Table of volume per atom and net spin moment per atom for crystals of space group I-4m2

We calculated the volume per atom and net spin moment per atom of 7 crystals of space group I-4m2 with PBE, using GPAW, and collected the results in this table.

| crystal | volume per atom (Å³) | net moment per atom (μB) |
|---|---|---|
| FeCoPd2 | 13.609 | 1.36 |
| BaMnIrAs2 | 21.548 | 0.50 |
| MnS | 20.644 | 0.00 |
| LaFePtSn2 | 22.889 | 0.52 |
| NiO | 11.018 | 0.00 |
| FeCoNi2 | 11.139 | 1.39 |
| NbMoO4 | 13.121 | 0.45 |

Sorting by volume per atom doesn't bring the net spin moment per atom into any clear order here. Among these, LaFePtSn2 has the largest volume per atom (22.889 Å³) and NiO has the smallest volume per atom (11.018 Å³).